# Table of distance to the site's neighbours, maximum atomic spin moment and density of states near the Fermi level for point defects in crystals that contain chromium

Below are calculated values of distance to the site's neighbours, maximum atomic spin moment and density of states near the Fermi level for 6 point defects in crystals that contain chromium. The calculations used LDA in the unnamed plane-wave code.

```
crystal	crystal structure	defect	mean distance to neighbours (Å)	max. spin moment of an atom (μB)	DOS within 0.4 eV of the Fermi level (states/eV per atom)
Cr5Te8	C2/m	Ti-doped, cell of 26 atoms	2.749	2.61	0.536
Cr2CuSe4	spinel	Co-doped, cell of 28 atoms	2.365	2.49	0.395
Ta3CrSe8	–	As-doped, sheet, cell of 36 atoms	2.577	1.57	0.361
Mn2CrGaN	Pmm2	25% Ti	1.989	0.87	0.989
CrW2MoN4	P-3m1	Ni-doped, cell of 32 atoms	2.110	0.78	0.481
TaCr3CN3	P3m1	P-doped, cell of 32 atoms	2.270	0.00	0.481
```

The maximum atomic spin moment and the distance to the site's neighbours tend to rise together. Some crystals do not follow this. Compare Mn2CrGaN with 25% Ti with P-doped TaCr3CN3. The maximum atomic spin moment of Mn2CrGaN with 25% Ti is larger, at 0.87 μB versus 0.00 μB. Its distance to the site's neighbours, at 1.989 Å versus 2.270 Å, is smaller all the same.